**Crystals that contain selenium: computed minimum direct gap and maximum zone-centre phonon frequency without LO shift**

The following minimum direct gap and maximum zone-centre phonon frequency without LO shift of 13 crystals that contain selenium were calculated with Quantum ESPRESSO at the rev-vdW-DF2 level.

```
crystal	minimum direct gap (eV)	max. phonon at Γ, no LO shift (cm⁻¹)
InSe (R3m)	0.2	217.2
InSe (P6_3/mmc)	0.2	218.0
CdSe (zinc blende)	0.4	160.8
PbSe (rock salt)	0.4	43.5
In2SeS (P-3m1)	0.4	267.4
WMo3Te6Se2 (P-6m2)	0.6	310.4
CrSe2 (P6_3/mmc)	0.7	395.6
Sn2H2Se (C2/m)	1.0	1258.0
Ga2SeS (P-3m1)	1.0	328.7
WMoSe4 (P-6m2)	1.3	342.0
MoSe2 (R3m)	1.5	341.4
Al2SeS (P-3m1)	2.3	466.9
Al2SeS (R3m)	2.3	464.7
```

The maximum zone-centre phonon frequencies without LO shift span 43.5 cm⁻¹ (PbSe) to 1258.0 cm⁻¹ (Sn2H2Se). Where the maximum zone-centre phonon frequency without LO shift is higher, the minimum direct gap is mostly larger too.

Compare InSe (P6_3/mmc) with PbSe: the maximum zone-centre phonon frequency without LO shift is 218.0 cm⁻¹ against 43.5 cm⁻¹, while the minimum direct gap is 0.2 eV against 0.4 eV, so the minimum direct gap of InSe (P6_3/mmc) is smaller despite its higher maximum zone-centre phonon frequency without LO shift. Sn2H2Se and MoSe2 likewise break the trend. The maximum zone-centre phonon frequency without LO shift of Sn2H2Se is higher, at 1258.0 cm⁻¹ compared with 341.4 cm⁻¹, whereas its minimum direct gap is smaller: 1.0 eV against 1.5 eV for MoSe2.